A table of films with (110) faces with surface energy and density of states near the Fermi level

We ran PBEsol in FLEUR MaX-R8.1 on 10 films with (110) faces. What came out is the surface energy and density of states near the Fermi level you see in the table.

```
crystal     crystal structure    film  surface energy (J/m²)  DOS within 0.2 eV of the Fermi level (states/eV per atom)
PtRh(110)              P4/mmm  11.6 Å                  2.544                                                       1.77
MgAu(110)           CsCl type   4.6 Å                  0.965                                                       0.46
LiPd(110)           CsCl type   8.3 Å                  1.167                                                       0.37
PtIr4(110)               I4/m   8.6 Å                  3.382                                                       1.16
TaRe2(110)             I4/mmm   4.5 Å                  2.876                                                       0.82
NiRu3(110)               Pmmm   8.6 Å                  2.575                                                       1.30
AlRu(110)           CsCl type   8.4 Å                  2.532                                                       0.86
YAl(110)            CsCl type  15.1 Å                  1.240                                                       0.50
Al(110)                   fcc   8.5 Å                  1.184                                                       0.54
AlCu(110)              P4/mmm   7.9 Å                  1.282                                                       0.35
```

Which crystal has the highest density of states near the Fermi level? That's PtRh(110), at 1.77 states/eV per atom. The lowest belongs to AlCu(110), at 0.35 states/eV per atom. Put the density of states near the Fermi level next to the surface energy. Mostly, when one goes up, so does the other. Here's an exception. The density of states near the Fermi level of PtRh(110), 1.77 states/eV per atom, is higher than the 1.16 states/eV per atom of PtIr4(110). Even so, the surface energy of PtRh(110) is lower: 2.544 J/m², where PtIr4(110) has 3.382 J/m². Now group them. Crystals that contain aluminium: 4 of them, mean density of states near the Fermi level 0.56 states/eV per atom. All the others: mean density of states near the Fermi level 0.98 states/eV per atom.